For 16 crystals that contain silicon I calculated elastic constant C13, c-axis phonon-limited resistivity at 300 K, elastic constant C33 and elastic constant C12 with PBEsol. The runs were done in the unnamed code, and the results are in the table.

```
crystal,structure,C13 (GPa),c-axis phonon-limited resistivity at 300 K (μΩ cm),C33 (GPa),C12 (GPa)
TaMoSi,P-62m,173,36.18,360,166
Ru2SiGe,P4/mmm,147,5.92,465,142
ZrTaSi2,R-3m,126,49.59,177,81
Zr4AlSiN2,P-6m2,118,55.27,269,90
TaSiC2,P6_3mc,113,19.32,412,119
W2Si3Ge,P4mm,100,10.09,503,126
WSi2,I4/mmm,100,8.31,562,125
TaSiP,P4/nmm,96,40.97,433,119
MoSi2,I4/mmm,96,11.56,525,121
VWSi3Ge,P4mm,93,41.03,439,147
MoSiGe,I4mm,93,14.28,433,112
TaSi2,P6_422,92,22.53,488,82
TaSiSb,P4/nmm,89,33.66,285,100
HfNiSi4,R-3m,85,23.66,294,110
SrSi2,R-3m,23,25.55,135,38
LiAlSi,P4/nmm,20,261.37,82,45
```

Crystals with a higher c-axis phonon-limited resistivity at 300 K tend to have a lower elastic constant C33, though not without exceptions. The tendency breaks for VWSi3Ge and HfNiSi4. Although the c-axis phonon-limited resistivity at 300 K of VWSi3Ge (41.03 μΩ cm) is higher than that of HfNiSi4 (23.66 μΩ cm), the elastic constant C33 of VWSi3Ge (439 GPa) is higher than that of HfNiSi4 (294 GPa).

Another case of this kind concerns TaSiP and SrSi2. Of the two, TaSiP has the higher c-axis phonon-limited resistivity at 300 K, 40.97 μΩ cm as opposed to 25.55 μΩ cm, whereas its elastic constant C33 is higher: 433 GPa against 135 GPa for SrSi2. C-axis phonon-limited resistivity at 300 K ranges from 5.92 μΩ cm for Ru2SiGe to 261.37 μΩ cm for LiAlSi.